## Density of states near the Fermi level and work function in films with (100) faces that contain platinum

I ran PBE calculations in VASP on 16 films with (100) faces that contain platinum to get their density of states near the Fermi level and work function. The table gives the results.

| crystal | crystal structure | film | DOS within 0.2 eV of the Fermi level (states/eV per atom) | work function (eV) |
|---|---|---|---|---|
| HgPtPb4(100) | I422 | 7.6 Å | 0.5 | 3.8 |
| Hf3TaCdPt(100) | – | 12 Å, Ta at the surface | 1.2 | 4.0 |
| Ti2NiPt(100) | – | 9 Å, Ni at the surface | 1.3 | 4.0 |
| PdPtSn8(100) | C222 | 6.5 Å | 0.3 | 4.1 |
| Hf3NbCdPt(100) | – | 12 Å, Nb at the surface | 1.1 | 4.1 |
| Pt6Si3GeSn2(100) | – | 8 Å, Sn at the surface | 0.4 | 4.3 |
| TiPt2Mo(100) | – | 9 Å, Ti at the surface | 1.2 | 4.6 |
| Ni2Pt(100) | Immm | 6.7 Å | 1.6 | 4.7 |
| PtGe(100) | Pnma | 8.7 Å | 0.4 | 4.8 |
| PtSi(100) | Pnma | 11.3 Å | 0.3 | 5.0 |
| VCrPt4(100) | C2/m | 12.6 Å | 1.0 | 5.0 |
| PtMo(100) | – | 9 Å, Mo at the surface | 1.0 | 5.1 |
| Au5Pt(100) | C2/m | 21.2 Å | 0.4 | 5.2 |
| Ni3Pt2(100) | – | 8 Å, Pt at the surface | 1.6 | 5.2 |
| Pt3W(100) | I4/mmm | 9.8 Å | 0.8 | 5.3 |
| PdPt(100) | C2/m | 9.1 Å | 2.2 | 5.5 |

Averaged over the 3 crystals that contain nickel, the density of states near the Fermi level is 1.5 states/eV per atom. For the rest it is 0.8 states/eV per atom. I see no clear relation between the density of states near the Fermi level and the work function in this table.